Crystals of two elements: calculated net spin moment per atom, density of states near the Fermi level, degree of spin polarisation near the Fermi level and density

Calculations with LDA in VASP supply the net spin moment per atom, density of states near the Fermi level, degree of spin polarisation near the Fermi level and density of 12 crystals of two elements, and the table collects the results.

```
crystal   structure  net moment per atom (μB)  DOS within 0.2 eV of the Fermi level (states/eV per atom)  degree of spin polarisation (%)  density (g/cm³)
MnAg      CsCl type                     1.926                                                        0.9                            60.34              9.1
Fe3Ge2        P-6m2                     0.899                                                        1.0                            33.97              8.2
ZnFe3    Cu3Au type                     1.441                                                        1.0                            26.34              8.9
NiAu         P6/mmm                     0.220                                                        1.0                            47.30             14.2
CoSn      CsCl type                     0.183                                                        1.1                            43.88             10.1
Fe7Ni          C2/m                     1.815                                                        1.2                             8.93              9.0
CoNi3    Cu3Au type                     0.869                                                        1.5                            78.19              9.7
Ni3Pd          Pmmm                     0.535                                                        1.7                            74.65             10.5
Co7Ru         Im-3m                     1.513                                                        1.8                            53.79             10.0
SmTe      NiAs type                     2.993                                                        5.0                            97.64              7.3
TmCd      CsCl type                     0.606                                                        5.3                            88.13              9.7
ErCd      CsCl type                     1.163                                                        5.4                            88.94              9.6
```

The two ends of the table in net spin moment per atom are SmTe, with 2.993 μB, and CoSn, with 0.183 μB, the former having the largest net spin moment per atom and the latter the smallest net spin moment per atom. If we order the crystals by density, we see that those with a higher density mostly have a smaller net spin moment per atom, though not in every case. MnAg and Fe3Ge2 run against this tendency. MnAg has the higher density (9.1 g/cm³ against 8.2 g/cm³), while its net spin moment per atom of 1.926 μB is larger than the 0.899 μB of Fe3Ge2. A close similarity in density does not guarantee one in net spin moment per atom. CoSn (10.1 g/cm³) and Co7Ru (10.0 g/cm³) are a case in point, with a net spin moment per atom of 0.183 μB and 1.513 μB.